# Films with (001) faces, computed density of states near the Fermi level and net spin moment per atom

For 6 films with (001) faces, the density of states near the Fermi level and net spin moment per atom were calculated in Quantum ESPRESSO with PBE. The results are tabulated here. All structures had been relaxed with PBEsol prior to the calculations.

| crystal | crystal structure | film | DOS within 0.2 eV of the Fermi level (states/eV per atom) | net moment per atom (μB) |
|---|---|---|---|---|
| Sr2VO4(001) | I4/mmm | 12.6 Å | 0.35 | 0.113 |
| CdCu2O3(001) | – | 7 Å, Cu at the surface | 0.82 | 0.214 |
| MgNiO2(001) | – | 8 Å, Ni at the surface | 0.29 | 0.431 |
| NiO(001) | rock salt | 6.1 Å | 0.81 | 0.527 |
| Ni(001) | – | 9 Å, Ni at the surface | 1.66 | 0.689 |
| Fe(001) | fcc | 10.2 Å | 1.19 | 1.819 |

Range of the density of states near the Fermi level: from 0.29 states/eV per atom for MgNiO2(001) to 1.66 states/eV per atom for Ni(001). In most cases, the density of states near the Fermi level is higher where the net spin moment per atom is larger. MgNiO2(001) has a larger net spin moment per atom than Sr2VO4(001) (0.431 μB against 0.113 μB). Its density of states near the Fermi level is nevertheless lower: 0.29 states/eV per atom against 0.35 states/eV per atom.